This page collects calculated formation energy, transverse speed of sound and Poisson's ratio for 11 crystals of space group Pm that contain phosphorus. The calculations were carried out in UPET 0.3.1 at the PET-OMat-S level.

| crystal | formation energy (eV/atom) | transverse speed of sound (km/s) | Poisson's ratio |
|---|---|---|---|
| In4SbAs2P | −0.175 | 2.129 | 0.28 |
| In6SbAsP4 | −0.187 | 2.371 | 0.27 |
| AlGa2AuP4 | −0.255 | 2.377 | 0.34 |
| Ga4SbAs2P | −0.266 | 2.742 | 0.24 |
| Al6Sb5P | −0.194 | 2.753 | 0.26 |
| TiAlGa2P4 | −0.422 | 2.913 | 0.33 |
| Cr3Ru3P2 | −0.070 | 3.117 | 0.33 |
| Ta2NbMoP4 | −0.753 | 3.187 | 0.28 |
| Al4SbAs2P | −0.404 | 3.198 | 0.26 |
| Al6As5P | −0.502 | 3.443 | 0.26 |
| TaNb3P2N2 | −0.895 | 3.474 | 0.29 |

In general, the formation energy is lower where the transverse speed of sound is higher. Cr3Ru3P2 and AlGa2AuP4 go against this. Although the transverse speed of sound of Cr3Ru3P2 (3.117 km/s) is higher than that of AlGa2AuP4 (2.377 km/s), a higher formation energy is obtained for Cr3Ru3P2: −0.070 eV/atom against −0.255 eV/atom.